# Density and minimum optical phonon frequency in a set of crystals that contain palladium

The following table holds calculated values. It gives the density and minimum optical phonon frequency for 16 crystals that contain palladium. The calculations used PET-OMat-S in UPET.

```
crystal	structure	density (g/cm³)	min. optical phonon at Γ (cm⁻¹)
PdWSi	I4mm	12.190	95.95
Ni4Pd	Immm	9.631	106.77
Na2PdI6	I4/mmm	4.479	-64.02
Fe3NiPdPt	Pmm2	11.200	71.58
Mn2NiPd	P4/mmm	8.361	124.32
TiCoPd3Si10	R3m	5.024	39.04
Fe2CoPd3	Amm2	9.884	61.37
TiPdSi2	Pmc2_1	5.843	88.79
LiMgCdPd	F-43m	5.990	123.21
Co2Pd	P-3m1	9.886	89.67
Pd2Pt2SiGe	P-6m2	12.995	-108.60
CaZrPd6B	P4mm	8.925	67.67
CoPdSiGe	P2_1	7.993	95.47
La2CoPdSi4	Amm2	6.080	48.95
Ni2Pd4Ge3	Amm2	9.742	54.52
PdRuSi2	P2_1	8.113	92.92
```

Sorting these crystals by minimum optical phonon frequency gives no clear pattern in the density. Pd2Pt2SiGe has the highest density in the table, at 12.995 g/cm³. Na2PdI6 has the lowest, at 4.479 g/cm³. The table lists imaginary phonon frequencies as negative numbers. Any negative entry therefore signals an imaginary mode. Such a mode tells us that the structure is not stable in this form.